**Mean nearest-neighbour distance and density of states near the Fermi level of films with (101) faces**

What follows is a table of 8 films with (101) faces with their mean nearest-neighbour distance and density of states near the Fermi level. None of the values is measured. All were calculated at the LDA level using SIESTA.

| crystal | crystal structure | film | mean nearest-neighbour distance (Å) | DOS within 0.2 eV of the Fermi level (states/eV per atom) |
|---|---|---|---|---|
| ZnHgPd2(101) | – | 9 Å, Hg at the surface | 2.562 | 0.274 |
| ZnAuPd2(101) | – | 9 Å, Au at the surface | 2.541 | 0.284 |
| MgZnPd2(101) | – | 9 Å, Mg at the surface | 2.558 | 0.309 |
| ZnPd(101) | – | 9 Å, Zn at the surface | 2.534 | 0.317 |
| AlNi(101) | CsCl type | 12.2 Å | 2.420 | 0.425 |
| PdPb2(101) | I4/mcm | 11.1 Å | 2.826 | 0.465 |
| BaRh2As2(101) | I4/mmm | 11.5 Å | 2.569 | 0.515 |
| CuO(101) | P4_2/mmc | 15.1 Å | 1.875 | 0.561 |

- Between the mean nearest-neighbour distance and the density of states near the Fermi level there is no clear relation in this table.
- By mean nearest-neighbour distance alone, ZnHgPd2(101) (2.562 Å) and BaRh2As2(101) (2.569 Å) are hard to tell apart. Their densities of states near the Fermi level, 0.274 states/eV per atom and 0.515 states/eV per atom, are clearly different.
- If we separate out the 4 crystals that contain zinc, their mean density of states near the Fermi level is 0.296 states/eV per atom, against 0.492 states/eV per atom for the rest.
- No crystal in the table exceeds CuO(101) in density of states near the Fermi level, which reaches 0.561 states/eV per atom there, and none falls below ZnHgPd2(101), at 0.274 states/eV per atom.